# Crystals that contain gallium and their calculated effective electron mass, formation energy, effective hole mass and band gap

In this exercise we examine 8 crystals that contain gallium. The table reports their effective electron mass, formation energy, effective hole mass and band gap, each calculated with PBE as implemented in ABINIT. These calculations say nothing about whether all of the crystals can be made. Some are purely hypothetical and exist only on paper.

| crystal | structure | electron mass (mₑ) | formation energy (eV/atom) | hole mass (mₑ) | band gap (eV) |
|---|---|---|---|---|---|
| Ga2AsP | Cm | 0.05 | -0.3837 | 0.1 | 0.800 |
| YScGaN3 | P3m1 | 0.37 | -1.1307 | 0.6 | 0.853 |
| Al3GaB2P6 | Cm | 0.34 | -0.3414 | 0.4 | 0.710 |
| YGaIn2N4 | Cm | 0.10 | -0.3728 | 1.2 | 0.442 |
| AlGa2In2P5 | R3m | 0.09 | -0.3617 | 0.2 | 0.837 |
| Al5Ga3As7P | Cm | 0.08 | -0.4476 | 0.2 | 1.213 |
| AlGa5N6 | Cm | 0.19 | -0.6247 | 0.5 | 2.080 |
| Ga5InAs3P3 | P3m1 | 0.04 | -0.3417 | 0.1 | 0.455 |

In most cases, the crystals whose formation energy is higher are those whose band gap is smaller. Consider, as a counterexample, Al3GaB2P6 and YGaIn2N4. The formation energy is -0.3414 eV/atom for Al3GaB2P6 and -0.3728 eV/atom for YGaIn2N4, whereas the band gap is 0.710 eV and 0.442 eV, so the band gap of Al3GaB2P6 is larger despite its higher formation energy.

Of the crystals in the table, AlGa5N6 has the largest band gap, at 2.080 eV, and YGaIn2N4 the smallest, at 0.442 eV. For the 4 crystals that contain aluminium, the mean band gap amounts to 1.210 eV, compared with 0.637 eV for the remainder of the table.